Each row gives the calculated band gap and electronic permittivity for one of 17 crystals of three elements. The calculations used PBEsol, run in the unnamed code.

```
crystal,structure,band gap (eV),electronic relative permittivity
ScInN2,R3m,1.276,7.09
PbTiO3,I4/mcm,1.504,8.61
MgZn2Te3,Imm2,1.516,7.72
KNbO3,P4mm,1.565,5.75
MgTiO3,cubic perovskite,1.687,6.39
Ge2SiN4,R3m,1.908,6.35
Ca6SeS5,P-62m,2.313,5.24
ZrTiO4,I4_1md,2.369,6.36
Mg8Se3S5,P3m1,2.575,4.40
GaAlN2,Pmc2_1,2.963,5.16
BaTiO3,R-3,3.575,4.96
Si2GeN4,Pm,3.607,4.58
SrAs2O6,P-31m,3.618,3.54
SiGe3O8,P1,3.962,2.32
Zr3HfO8,Amm2,4.098,5.49
CsP4F13,I-4,4.548,2.12
CsCaF3,cubic perovskite,7.098,2.41
```

Where the electronic permittivity is higher, the band gap is mostly smaller. Compare Zr3HfO8 and Mg8Se3S5. The electronic permittivity is higher for Zr3HfO8 (5.49) than for Mg8Se3S5 (4.40), while the band gap is larger for Zr3HfO8 (4.098 eV) than for Mg8Se3S5 (2.575 eV). Averaged over the 4 crystals that contain titanium, the electronic permittivity is 6.58. The remaining crystals average 4.78. The electronic permittivity ranges from 2.12 for CsP4F13 to 8.61 for PbTiO3.